The table below gives the net spin moments per atom of 9 crystals that contain oxygen, calculated with PBE in GPAW. Structural relaxation was carried out separately, with LDA, before the present calculations were run. Mean atomic masses are included for reference. They are fixed by the composition and do not come from the calculations.

```
crystal    structure  net moment per atom (μB)  mean atomic mass (u)
CoGeBi2O6         R3                       0.3                    65
FeCoPb2O6      Fm-3m                       0.5                    63
Sr2HfRuO6       I4/m                       0.2                    55
CaRu2PbO6      I-42m                       0.0                    55
Mn2FeAuO4       Pmmm                       1.3                    53
TiMn2AuO4       Pmmm                       1.2                    52
SrCaRu2O6       Imm2                       0.3                    43
Sr2TiMnO6     P4/mmm                       0.3                    37
TiNbO4         P-4m2                       0.1                    34
```

- The largest net spin moment per atom in the table belongs to Mn2FeAuO4 (1.3 μB). The smallest net spin moment per atom belongs to CaRu2PbO6 (0.0 μB).
- The net spin moment per atom and the mean atomic mass do not appear to be related in any consistent way here.
- If the table is divided according to whether the crystals contain manganese, the 3 that do have a mean net spin moment per atom of 0.9 μB and the rest 0.2 μB.